This table covers 10 crystals that contain oxygen. It shows band gaps. These were computed with HSE06@PBE, using GPAW. Before these calculations, the structures had been relaxed with PBEsol. Mean atomic mass comes from the formula alone. No calculation is needed.

```
crystal            structure  band gap (eV)  mean atomic mass (u)
Cs2TaNbO6               Pmm2            3.9                  63.6
ZrSnO4                I4_1/a            5.0                  45.7
LaSO                    Cmce            2.5                  62.3
TaSbO5                    Pm            3.0                  54.7
Zn4SiGeO8               P3m1            3.8                  35.0
BaSrZrHfO6                Cm            5.5                  59.1
BaZrO3      cubic perovskite            5.0                  55.3
ZrSnPb2O6               I4mm            3.4                  72.0
HfO2                    Pbca            5.8                  70.2
YInSi2O7                  C2            5.5                  33.8
```

The largest band gap in the table belongs to HfO2. The smallest belongs to LaSO. There is no clear link between mean atomic mass and band gap in these data. TaSbO5 and BaZrO3 have nearly the same mean atomic mass: 54.7 u and 55.3 u. Their band gap differs clearly: 3.0 eV against 5.0 eV.